## Computed surface energy and work function for films with (110) faces

Calculations with PBEsol, run in Quantum ESPRESSO, supply the surface energy and work function of the 12 films with (110) faces in the table.

| crystal | crystal structure | film | surface energy (J/m²) | work function (eV) |
|---|---|---|---|---|
| SnP(110) | I4mm | 10.8 Å | 0.605 | 4.26 |
| CdRh2Sn(110) | Heusler | 6.8 Å | 1.271 | 4.69 |
| LiBi(110) | P4/mmm | 9.4 Å | 0.500 | 3.83 |
| YZnPt(110) | I4mm | 9.9 Å | 0.972 | 3.60 |
| FeRh(110) | CsCl type | 8.4 Å | 2.252 | 4.95 |
| InN(110) | rock salt | 4.9 Å | 1.796 | 4.67 |
| Li2GaRh(110) | F-43m | 4.2 Å | 1.013 | 3.42 |
| Ti2HgSn(110) | Pmmm | 9.7 Å | 1.246 | 4.31 |
| TiMo(110) | CsCl type | 8.8 Å | 2.272 | 4.64 |
| NiGe(110) | Pnma | 8.7 Å | 1.800 | 4.56 |
| WMoGe4(110) | Cmme | 8.1 Å | 1.991 | 4.71 |
| Cu(110) | fcc | 5.0 Å | 1.942 | 4.59 |

Of all entries, FeRh(110) shows the largest work function (4.95 eV), while Li2GaRh(110) shows the smallest (3.42 eV). The surface energy and the work function mostly rise together in this table. One exception involves Cu(110) and CdRh2Sn(110). Although Cu(110) has the higher surface energy, with 1.942 J/m² against 1.271 J/m², its work function of 4.59 eV is smaller than that of CdRh2Sn(110), 4.69 eV.